**Change in volume per atom and distance to the site's neighbours for a set of iodine-doped crystals that contain selenium**

For 6 iodine-doped crystals that contain selenium, we calculated the change in volume per atom and distance to the site's neighbours with SevenNet-l3i5, using SevenNet. The results are collected in the table below.

```
crystal     crystal structure                     defect  change in volume (%)  mean distance to neighbours (Å)
BeCdTeSe                 P3m1  I-doped, cell of 36 atoms                  1.26                           2.5783
Ti5Se4                   I4/m  I-doped, cell of 27 atoms                  0.55                           2.8373
Li2Se            antifluorite  I-doped, cell of 48 atoms                  1.40                           2.8754
Cd2SeS                  P-4m2  I-doped, cell of 24 atoms                  2.19                           2.9486
Sn4TeSe2S5                 Cm  I-doped, cell of 24 atoms                  3.03                           3.1175
Pb4SeS3                  Pmmm  I-doped, cell of 32 atoms                  2.00                           3.2327
```

I-doped Sn4TeSe2S5 has the largest change in volume per atom in the table, 3.03 %, and I-doped Ti5Se4 the smallest, 0.55 %. As a rule, the change in volume per atom tends to be larger where the distance to the site's neighbours is larger. Compare I-doped Ti5Se4 and I-doped BeCdTeSe: I-doped Ti5Se4 has a larger distance to the site's neighbours, 2.8373 Å against 2.5783 Å, and still its change in volume per atom of 0.55 % is smaller than the 1.26 % of I-doped BeCdTeSe. Averaged over the 3 crystals that contain sulfur, the change in volume per atom is 2.41 %. For the rest it is 1.07 %.